**Computed maximum atomic spin moments for crystals that contain yttrium**

Calculated with LDA in CP2K 2026.2, the maximum atomic spin moments of 8 crystals that contain yttrium are collected in the table below. Relaxation of the crystal structures had been done beforehand with PBE. Mean atomic masses in the table follow directly from the formulas and are not results of the calculations.

| crystal | structure | max. spin moment of an atom (μB) | mean atomic mass (u) |
|---|---|---|---|
| YTiO3 | P3m1 | 0.91 | 36.95 |
| LaYCr2O6 | P4/mmm | 2.79 | 42.78 |
| YCrO3 | Pnma | 2.93 | 37.78 |
| Y2MnFeO6 | Fm-3m | 3.49 | 38.46 |
| LaYFe2O6 | P4/mmm | 2.73 | 43.55 |
| YMnO3 | P6_3/mmc | 3.93 | 38.37 |
| YFe2B2 | I4/mmm | 0.77 | 44.44 |
| LaYMnO4 | I4mm | 3.58 | 49.54 |

Of all entries, YMnO3 shows the largest maximum atomic spin moment and YFe2B2 the smallest, with 3.93 μB and 0.77 μB respectively. Across this set, the mean atomic mass does not follow the maximum atomic spin moment in any clear way. Averaged over the 3 crystals that contain manganese, the maximum atomic spin moment comes to 3.67 μB. For the others the mean is 2.03 μB.